## Crystals that contain tellurium and their calculated shear modulus, minimum direct gap, minimum optical phonon frequency and longitudinal speed of sound

Calculations with r2SCAN in VASP give the shear modulus, minimum direct gap, minimum optical phonon frequency and longitudinal speed of sound listed below for 14 crystals that contain tellurium.

| crystal | shear modulus (GPa) | minimum direct gap (eV) | min. optical phonon at Γ (cm⁻¹) | longitudinal speed of sound (km/s) |
|---|---|---|---|---|
| K3TeF (Pm-3m) | 15.8 | 3.1 | 82.5 | 3.845 |
| Be2TeSe (I-42d) | 48.7 | 2.6 | 116.7 | 5.337 |
| Mg2TeSe (R3m) | 15.6 | 2.4 | 47.9 | 4.233 |
| TeO3 (R-3c) | 117.3 | 2.0 | 228.9 | 6.523 |
| MgBeCd2Te4 (P3m1) | 15.3 | 1.7 | 23.7 | 3.525 |
| IrSbTe (P2_13) | 88.9 | 1.3 | 95.1 | 4.804 |
| HgTe (P3_221) | 9.8 | 1.1 | 19.6 | 1.802 |
| Ga2Cu2TeS3 (C2) | 35.4 | 1.0 | 73.7 | 4.963 |
| FeTe2 (Pnnm) | 80.3 | 0.9 | 116.4 | 5.016 |
| Cd2TeSe (R3m) | 14.7 | 0.6 | 30.9 | 3.406 |
| Cd4TeSe3 (P3m1) | 14.5 | 0.6 | 24.7 | 3.492 |
| Cd2HgTe3 (I-4m2) | 14.0 | 0.5 | 24.0 | 3.054 |
| In3AgP2Te2 (P-4m2) | 20.9 | 0.3 | 25.9 | 3.872 |
| In3CuP2Te2 (P-4m2) | 27.4 | 0.3 | 50.0 | 4.180 |

On the whole, a higher longitudinal speed of sound goes together with a higher shear modulus in this table. The tendency does not hold for every pair. For Be2TeSe, the longitudinal speed of sound is higher than for IrSbTe (5.337 km/s and 4.804 km/s), but the shear modulus is lower (48.7 GPa and 88.9 GPa). Of all crystals listed, TeO3 has the highest shear modulus (117.3 GPa), while HgTe has the lowest (9.8 GPa). Although the longitudinal speed of sound of Ga2Cu2TeS3 (4.963 km/s) is close to that of FeTe2 (5.016 km/s), their shear modulus differs clearly: 35.4 GPa against 80.3 GPa. Among the crystals listed, 4 contain cadmium. Their mean shear modulus is 14.6 GPa, compared with 46.0 GPa for the rest.